We calculated the band gaps for 16 crystals of space group Cm that contain bromine using HSE06@PBE in GPAW 26.7.0, and the results are gathered in the table. The geometries used here come from an earlier relaxation with PBE+D3(BJ), not with the method that produced the tabulated values. Keep in mind that the mean atomic mass is simply worked out from the formula and is not an output of the calculations.

| crystal | mean atomic mass (u) | band gap (eV) |
|---|---|---|
| Be2BrCl3 | 34.0 | 7.362 |
| Mg2BrCl3 | 39.1 | 6.169 |
| Br2Cl3F3 | 40.4 | 3.097 |
| Be2Br3Cl | 48.9 | 6.716 |
| CaMgBr2Cl2 | 49.2 | 5.782 |
| Mg2Br3Cl | 54.0 | 5.780 |
| MgCdBr2Cl2 | 61.2 | 4.483 |
| As4P3Br3 | 63.2 | 0.902 |
| Be2IBr3 | 64.1 | 5.899 |
| MgHgBr2Cl2 | 75.9 | 3.228 |
| MgPbBr2Cl2 | 77.0 | 3.914 |
| Cd3HgBr3Cl5 | 79.6 | 3.519 |
| Be2I3Br | 79.8 | 5.109 |
| Ga2SbBr | 85.3 | 1.018 |
| In2SbBr | 107.8 | 0.670 |
| Bi2IBr | 156.2 | 0.822 |

There is a general tendency for a higher mean atomic mass to go with a smaller band gap. Do not expect it to hold for every pair. A case that breaks the pattern is Be2IBr3. Its mean atomic mass of 64.1 u is higher than the 40.4 u of Br2Cl3F3, and yet its band gap, at 5.899 eV, is larger than the 3.097 eV of Br2Cl3F3. The largest band gap in the table belongs to Be2BrCl3, at 7.362 eV. At the other end, In2SbBr has the smallest band gap, at 0.670 eV.